For 7 crystals of space group P-4m2 that contain phosphorus, the lattice parameter a and elastic constant C11 given here were calculated with MACE-MPA-0+D3(BJ), using MACE. Unlike the other columns, the mean atomic mass comes from the formula alone and not from the calculations.

```
crystal,a (Å),C11 (GPa),mean atomic mass (u)
Al3BP2N2,3.23,228.31,22.7
GaAlP2,3.86,161.22,39.7
AlInP2,4.02,157.19,50.9
Al2GaInP4,3.94,156.18,45.3
AlBP2,3.38,128.59,24.9
GaIn3As2P2,4.14,106.29,78.2
In2SbP,4.39,84.09,95.6
```

The elastic constant C11 and the lattice parameter a tend to move in opposite directions: a higher elastic constant C11 usually comes with a smaller lattice parameter a. AlInP2 goes against this trend. Its elastic constant C11 is higher than that of AlBP2, 157.19 GPa against 128.59 GPa. Yet its lattice parameter a is larger, 4.02 Å against 3.38 Å.